The table below lists the band gap, mean nearest-neighbour distance and density of 9 crystals of space group Pnnm, all calculated with PBEsol in GPAW 26.7.0.

| crystal | band gap (eV) | mean nearest-neighbour distance (Å) | density (g/cm³) |
|---|---|---|---|
| Co2C | 0.000 | 1.88 | 8.1 |
| NiCuGe2 | 0.000 | 2.43 | 7.8 |
| LiAuS2 | 0.900 | 2.45 | 5.9 |
| LiAgS2 | 0.370 | 2.44 | 4.1 |
| AlH3 | 2.999 | 1.71 | 1.3 |
| CoAs2 | 0.000 | 2.32 | 7.7 |
| LiCuS2 | 0.343 | 2.30 | 3.5 |
| CdAg3 | 0.000 | 2.89 | 10.5 |
| Ca3In2As4 | 0.184 | 2.75 | 4.8 |

A clean example is LiCuS2 0.343 eV, LiAgS2 0.370 eV, LiAuS2 0.900 eV: one element runs down its group and the band gap increases steadily. On the whole, density and band gap move in opposite directions here. Where the density is higher, the band gap is usually smaller. Compare LiAuS2 with LiCuS2. Although LiAuS2 has the higher density, 5.9 g/cm³ against 3.5 g/cm³, its band gap of 0.900 eV is larger than that of LiCuS2, 0.343 eV.